Crystals of space group Cm and their volume per atom and effective hole mass

This section reports the volume per atom and effective hole mass of 7 crystals of space group Cm. The values were computed at the r2SCAN level using VASP 6.6.1.

| crystal | volume per atom (Å³) | hole mass (mₑ) |
|---|---|---|
| AlGaB2N4 | 8.303 | 0.673 |
| Si4PbC5 | 11.604 | 0.609 |
| Zn5CdO6 | 12.575 | 0.496 |
| Cd6SeS5 | 26.020 | 0.409 |
| Al8AsP7 | 20.764 | 0.350 |
| GaB3P4 | 13.580 | 0.270 |
| Ge2Sn2Te3Se | 29.430 | 0.252 |

The volume per atom ranges from 8.303 Å³ for AlGaB2N4 to 29.430 Å³ for Ge2Sn2Te3Se. The effective hole mass and the volume per atom tend to move in opposite directions. The tendency does not hold for Cd6SeS5 and GaB3P4: Cd6SeS5 has the larger effective hole mass, 0.409 mₑ against 0.270 mₑ, but a larger volume per atom, 26.020 Å³ against 13.580 Å³.